Below are the formation energy, lattice parameter a and density of 6 crystals with the cubic Laves structure. They come from optB88-vdW calculations in CP2K.

| crystal | formation energy (eV/atom) | a (Å) | density (g/cm³) |
|---|---|---|---|
| TaZn2 | -0.034 | 7.1227 | 11.46 |
| NbZn2 | -0.127 | 7.1476 | 8.14 |
| ZrZn2 | -0.270 | 7.4090 | 7.25 |
| YAl2 | -0.581 | 7.8639 | 3.90 |
| CaAl2 | -0.406 | 8.0123 | 2.43 |
| LaAl2 | -0.522 | 8.1989 | 4.65 |

The highest density in the table belongs to TaZn2 (11.46 g/cm³). The lowest density belongs to CaAl2 (2.43 g/cm³). A trend links the two properties. When the density is higher, the formation energy is usually higher as well. Compare YAl2 with CaAl2. The density of YAl2 is higher, at 3.90 g/cm³ against 2.43 g/cm³. But its formation energy is lower, at -0.581 eV/atom against -0.406 eV/atom. The mean density is 8.95 g/cm³ among the 3 crystals that contain zinc and 3.66 g/cm³ among the remaining ones.